### Computed density and formation energy for a set of crystals that contain rhenium

Here we compare 11 crystals that contain rhenium in terms of their density and formation energy. The values were computed with r2SCAN+rVV10, using VASP. Unlike the other columns, the mean atomic mass is not calculated but read off from the formula.

```
crystal             density (g/cm³)  formation energy (eV/atom)  mean atomic mass (u)
ReWTe4 (P-3m1)                 9.38                       0.042                146.74
ReMoSe4 (C2/m)                 8.07                      −0.458                 99.67
ReW2MoSe8 (Pmm2)               8.57                      −0.530                106.80
ReW2 (Fmmm)                   19.97                       0.069                184.63
TaReTeS3 (P3m1)                8.23                      −0.696                 98.49
Re2Cl5O4 (P1)                  4.35                      −1.186                 55.79
Re2S4Cl5 (P1)                  3.96                      −0.559                 61.63
ReSnTe2Se2 (Pm)                7.71                      −0.103                119.68
ReTe2 (P6_3/mmc)               9.25                       0.164                147.14
Ta2Re2Te7Se (P3m1)             9.07                      −0.144                142.21
Re2TeSe3 (P3m1)                9.29                      −0.038                122.82
```

The formation energy spans a range from −1.186 eV/atom for Re2Cl5O4 to 0.164 eV/atom for ReTe2. Crystals with a higher formation energy mostly show a higher mean atomic mass too, even if a few do not follow this pattern. The tendency breaks down for ReMoSe4 and ReW2MoSe8: ReMoSe4 has the higher formation energy of the two (−0.458 eV/atom against −0.530 eV/atom), yet its mean atomic mass (99.67 u) is lower than that of ReW2MoSe8 (106.80 u). Averaged over the 6 crystals that contain tellurium, the formation energy is −0.129 eV/atom, compared with −0.533 eV/atom for the remaining ones.